Below, the table shows the surface energy, mean nearest-neighbour distance and band gap of 18 films with (11-20) faces, as we calculate them with PBE in VASP 6.6.1.

| crystal | crystal structure | film | surface energy (J/m²) | mean nearest-neighbour distance (Å) | band gap (eV) |
|---|---|---|---|---|---|
| Al4SbAs3(11-20) | R3m | 4.1 Å | 0.50 | 2.4494 | 1.792 |
| HfSiC2(11-20) | R3m | 6.6 Å | 1.51 | 1.9240 | 0.795 |
| Al3NiCu(11-20) | P3m1 | 8.2 Å | 1.34 | 2.4253 | 0.000 |
| AlGa2AsP2(11-20) | P3m1 | 5.9 Å | 0.76 | 2.3796 | 0.491 |
| LuF3(11-20) | P-3m1 | 7.7 Å | 0.40 | 2.1290 | 6.826 |
| MgCdTe2(11-20) | R3m | 7.0 Å | 0.28 | 2.7851 | 1.845 |
| SrIn2As2(11-20) | P6_3/mmc | 6.5 Å | 0.67 | 2.7345 | 0.000 |
| BaMgC2O6(11-20) | R-3m | 10.2 Å | 0.70 | 1.5087 | 3.817 |
| FeNiPt(11-20) | P3m1 | 5.3 Å | 1.95 | 2.4502 | 0.000 |
| MgCdSeS(11-20) | P3m1 | 4.2 Å | 0.30 | 2.4486 | 2.725 |
| Al2Ga3As4P(11-20) | R3m | 4.0 Å | 0.50 | 2.3914 | 1.794 |
| NiAs(11-20) | NiAs type | 9.1 Å | 0.88 | 2.3627 | 0.000 |
| La2ZnP2Te(11-20) | P-6m2 | 9.2 Å | 0.56 | 2.5741 | 1.133 |
| AgRu(11-20) | WC type | 5.4 Å | 1.15 | 2.5368 | 0.000 |
| ZnO(11-20) | wurtzite | 4.9 Å | 0.92 | 1.9193 | 1.588 |
| CoNiCu(11-20) | P3m1 | 6.3 Å | 2.03 | 2.4024 | 0.000 |
| YGa2(11-20) | P6/mmm | 10.6 Å | 1.21 | 2.7203 | 0.000 |
| AlGaInSb3(11-20) | P3m1 | 6.7 Å | 0.44 | 2.7188 | 0.207 |

Of all the crystals here, CoNiCu(11-20) shows the highest surface energy, at 2.03 J/m², while MgCdTe2(11-20) shows the lowest surface energy, at 0.28 J/m². As a rule, the table shows a lower surface energy for crystals whose band gap is larger. Compared with SrIn2As2(11-20), HfSiC2(11-20) goes against the trend. It has a larger band gap, 0.795 eV instead of 0.000 eV, and still its surface energy of 1.51 J/m² is higher than the 0.67 J/m² of SrIn2As2(11-20). Likewise, BaMgC2O6(11-20) does not follow the tendency when we compare it with AlGaInSb3(11-20). Its band gap is larger, 3.817 eV against 0.207 eV, but its surface energy is higher, 0.70 J/m² against 0.44 J/m². Averaged over the 4 crystals that contain nickel, the surface energy is 1.55 J/m². For the remaining crystals, the mean is 0.71 J/m².